Crystals of space group Cm that contain oxygen: calculated band gap, formation energy and volume per atom

Listed below are 13 crystals of space group Cm that contain oxygen, each with its band gap, formation energy and volume per atom as calculated with PBEsol in VASP 6.6.1.

| crystal | band gap (eV) | formation energy (eV/atom) | volume per atom (Å³) |
|---|---|---|---|
| Mg2GeTe2O2 | 0.0 | -1.27 | 20.329 |
| Ba3SrCaO5 | 2.2 | -2.71 | 18.531 |
| Sc2AlGaS5O | 0.6 | -1.57 | 18.181 |
| Nb2B2S7O | 0.3 | -0.80 | 16.193 |
| Y2VInO7 | 3.1 | -2.82 | 15.338 |
| Y2HfTiO7 | 4.2 | -3.52 | 15.247 |
| ZrHfO4 | 4.5 | -3.54 | 14.486 |
| Ba3Al2SnO8 | 1.9 | -2.63 | 13.608 |
| TaVSb2O10 | 1.1 | -1.93 | 13.240 |
| LaYSc3BiO9 | 3.2 | -3.13 | 13.042 |
| GeSn3O8 | 1.2 | -1.67 | 12.969 |
| Zn3CuO4 | 0.0 | -1.19 | 11.733 |
| MnInO3 | 0.0 | -1.69 | 11.448 |

On average, the band gap is 3.5 eV for the 3 crystals that contain yttrium, against 1.2 eV for the rest. Where the band gap is larger, the formation energy is usually lower. Against this tendency, Sc2AlGaS5O has a larger band gap than MnInO3 (0.6 eV against 0.0 eV) but a higher formation energy (-1.57 eV/atom against -1.69 eV/atom).